Table of formation energy, volume per atom and density for crystals of four elements

This page collects calculated formation energy, volume per atom and density for 12 crystals of four elements. The calculations used PBE in VASP.

```
crystal            formation energy (eV/atom)  volume per atom (Å³)  density (g/cm³)
Ca2NbAlS6 (R3)                          −1.36                  23.8            2.740
GaCuBiI (P6_3mc)                         0.18                  31.5            6.187
CaLi2GeO4 (I-42m)                       −2.25                  11.4            3.478
AlGa3Sb2P2 (Amm2)                       −0.24                  25.2            4.469
ZrTiNb2B8 (Cmmm)                        −0.88                   9.3            6.088
BaCaZr2O6 (Fm-3m)                       −3.23                  14.7            5.164
Li4PdPtF12 (R-3m)                       −1.92                  14.3            3.595
VW2Si3Ge3 (Cm)                          −0.16                  14.3            9.285
Ba3CdP2O (P4/mmm)                       −1.24                  32.8            4.355
CuAgGeO3 (Pmm2)                         −0.81                  13.5            5.995
Al2Ga2PN3 (Pmm2)                        −0.66                  13.2            4.193
GaIn4As4N (I4mm)                         0.14                  21.5            6.509
```

A higher density mostly goes with a higher formation energy here. The tendency does not hold for ZrTiNb2B8 compared with AlGa3Sb2P2. ZrTiNb2B8 has the higher density, 6.088 g/cm³ against 4.469 g/cm³. Its formation energy of −0.88 eV/atom is still lower than the −0.24 eV/atom of AlGa3Sb2P2. Another exception is BaCaZr2O6 compared with Ca2NbAlS6. The higher density belongs to BaCaZr2O6, with 5.164 g/cm³ versus 2.740 g/cm³ for Ca2NbAlS6. The formation energy of BaCaZr2O6 is still lower, at −3.23 eV/atom versus −1.36 eV/atom for Ca2NbAlS6. Of all entries, VW2Si3Ge3 has the highest density, 9.285 g/cm³. Ca2NbAlS6 has the lowest one, 2.740 g/cm³.